The formation energy, density and mean nearest-neighbour distance listed here for 18 crystals that contain aluminium are calculated values. We obtained them with r2SCAN in VASP.

| crystal | structure | formation energy (eV/atom) | density (g/cm³) | mean nearest-neighbour distance (Å) |
|---|---|---|---|---|
| Al5Pt | P4/mmm | −0.3303 | 5.91 | 2.747 |
| TaNbAl10 | R-3 | −0.2429 | 4.71 | 2.734 |
| La2Al4Cu3Ag3 | Amm2 | −0.3622 | 6.72 | 2.704 |
| Ta2AlGe | Immm | −0.1518 | 11.56 | 2.692 |
| Al2In3Sb3As2 | R3m | −0.2664 | 5.04 | 2.662 |
| ScAl8Cu4 | I4/mmm | −0.3092 | 4.51 | 2.596 |
| V2Al | I4/mmm | −0.2278 | 5.08 | 2.566 |
| Al6Sb2AsP3 | Pm | −0.5053 | 3.36 | 2.431 |
| GaAl3As4 | Pmm2 | −0.2382 | 4.21 | 2.427 |
| Al3GaAs3P | Pm | −0.6002 | 3.80 | 2.413 |
| AlGaIn2S6 | P1 | −0.8774 | 3.51 | 2.276 |
| Al2In4As3N3 | P3m1 | −0.2029 | 5.49 | 2.218 |
| Hf3Al3C5 | P6_3/mmc | −0.7941 | 8.64 | 2.123 |
| SrAlGeH | P3m1 | −0.6159 | 4.02 | 2.116 |
| LaTiAlSnO6 | F-43m | −3.0302 | 6.24 | 2.068 |
| La3AlO6 | Cmc2_1 | −3.7000 | 5.78 | 2.063 |
| LuScAl2O6 | P-3m1 | −3.6431 | 5.72 | 1.917 |
| Al6C3N2 | R-3m | −0.6961 | 3.05 | 1.897 |

Across the table, a higher formation energy tends to go with a larger mean nearest-neighbour distance. Al2In4As3N3 and La2Al4Cu3Ag3 are an example where the tendency fails: the formation energy of Al2In4As3N3 is higher (−0.2029 eV/atom against −0.3622 eV/atom), and still its mean nearest-neighbour distance, 2.218 Å, is smaller than the 2.704 Å found for La2Al4Cu3Ag3.

Likewise, the formation energy of V2Al (−0.2278 eV/atom) is higher than the formation energy of Al5Pt (−0.3303 eV/atom), whereas the mean nearest-neighbour distance of V2Al (2.566 Å) is smaller than that of Al5Pt (2.747 Å). Al5Pt has the largest mean nearest-neighbour distance in the table, at 2.747 Å. The smallest mean nearest-neighbour distance belongs to Al6C3N2, at 1.897 Å.